# Crystals of space group Cm that contain oxygen: band gaps

Below are the band gaps of 14 crystals of space group Cm that contain oxygen. They were calculated with r2SCAN. The program was Quantum ESPRESSO 7.5. The structures used here were not relaxed with the same method. Their relaxation had been done with PBEsol. The mean atomic mass is fixed by the composition. It was not calculated.

| crystal | mean atomic mass (u) | band gap (eV) |
|---|---|---|
| MgZnSi2O6 | 24.18 | 4.21 |
| Rb3TaNb2O9 | 51.14 | 2.68 |
| KNO2 | 21.28 | 2.87 |
| HfCd2SiO6 | 52.74 | 2.41 |
| Ba3TiAl2O8 | 45.84 | 2.78 |
| K3TaNb2O9 | 41.87 | 2.38 |
| La5YO9 | 61.83 | 4.28 |
| ZrHfTi2O8 | 41.12 | 3.31 |
| HfCdO3 | 67.78 | 2.60 |
| Na3TaNb2O9 | 38.65 | 2.52 |
| CdSiO3 | 37.70 | 1.23 |
| Li3TaNb2O9 | 35.44 | 3.13 |
| MgZnO2 | 30.42 | 2.49 |
| ZnSiO3 | 28.29 | 1.62 |

No clear link between the band gap and the mean atomic mass appears in this table. MgZnSi2O6 has a band gap of 4.21 eV, close to the 4.28 eV of La5YO9. Its mean atomic mass of 24.18 u is clearly apart from the 61.83 u of La5YO9.